Here we have 8 films with (001) faces that contain oxygen. Their mean nearest-neighbour distance and ionisation energy were computed with r2SCAN, using VASP 6.6.1.

```
crystal       crystal structure    film  mean nearest-neighbour distance (Å)  ionisation energy (eV)
BaO(001)              rock salt   5.5 Å                                 2.48                    3.04
Ba2HfO4(001)             I4/mmm   6.7 Å                                 2.30                    3.76
PbO2(001)                rutile   8.5 Å                                 2.10                    6.76
NaBrO3(001)               P2_13  10.0 Å                                 1.80                    7.06
BaWO4(001)               I4_1/a   6.3 Å                                 1.94                    7.07
ScNbO4(001)                P2/c   5.1 Å                                 1.89                    7.11
HfO2(001)                  Pbca  10.1 Å                                 2.03                    7.58
GeSnO4(001)              I4_1/a  10.7 Å                                 1.86                    8.19
```

For most of these crystals, a higher ionisation energy goes along with a smaller mean nearest-neighbour distance. The tendency does not hold for HfO2(001) and NaBrO3(001). The ionisation energy is 7.58 eV for HfO2(001) and 7.06 eV for NaBrO3(001), while the mean nearest-neighbour distance is 2.03 Å and 1.80 Å respectively, so the mean nearest-neighbour distance of HfO2(001) is larger. Taking the 3 crystals that contain barium on their own gives a mean ionisation energy of 4.62 eV, against 7.34 eV for the others.